Scope: 11 crystals of three elements. Quantities: maximum atomic spin moment and density of states near the Fermi level. Method: LDA, run in CP2K 2026.2. Structures: relaxed in advance with PBEsol, not with the method used for these values. The mean atomic mass is not a calculated result. It follows from the chemical formula.

```
crystal             max. spin moment of an atom (μB)  mean atomic mass (u)  DOS within 0.2 eV of the Fermi level (states/eV per atom)
Mn2ZnS3 (Immm)                                  4.30                 45.24                                                        0.5
TiFeO3 (R3c)                                    3.74                 30.34                                                        0.4
Mn3Cu5Ag2 (P4/mmm)                              3.66                 69.83                                                        0.6
CoH2O2 (Cm)                                     2.62                 18.59                                                        0.5
Mg3V2As3 (R32)                                  2.42                 49.95                                                        0.5
GaFe6Sn (P4/mmm)                                2.37                 65.44                                                        0.5
V2SeO2 (I4_1md)                                 1.22                 42.57                                                        0.9
AlFe3C (Pm-3m)                                  1.12                 41.31                                                        0.9
VCo2Sn (Heusler)                                1.02                 71.88                                                        1.2
V6NiSi (Pm-3)                                   0.00                 49.05                                                        1.8
VGaSe4 (Cmmm)                                   0.00                 72.76                                                        0.6
```

Sorting by maximum atomic spin moment shows a tendency: a larger maximum atomic spin moment is usually paired with a lower density of states near the Fermi level. Compare Mn3Cu5Ag2 and GaFe6Sn. The maximum atomic spin moment is 3.66 μB for Mn3Cu5Ag2 and 2.37 μB for GaFe6Sn, and the density of states near the Fermi level is 0.6 states/eV per atom for Mn3Cu5Ag2 and 0.5 states/eV per atom for GaFe6Sn. The crystal with the larger maximum atomic spin moment thus has the higher density of states near the Fermi level, against the tendency. Likewise, V2SeO2 and VGaSe4 do not follow the tendency: although the maximum atomic spin moment of V2SeO2 (1.22 μB) is larger than that of VGaSe4 (0.00 μB), the density of states near the Fermi level of V2SeO2 (0.9 states/eV per atom) is higher than that of VGaSe4 (0.6 states/eV per atom). The 5 crystals that contain vanadium have a mean maximum atomic spin moment of 0.93 μB. The others average 2.97 μB.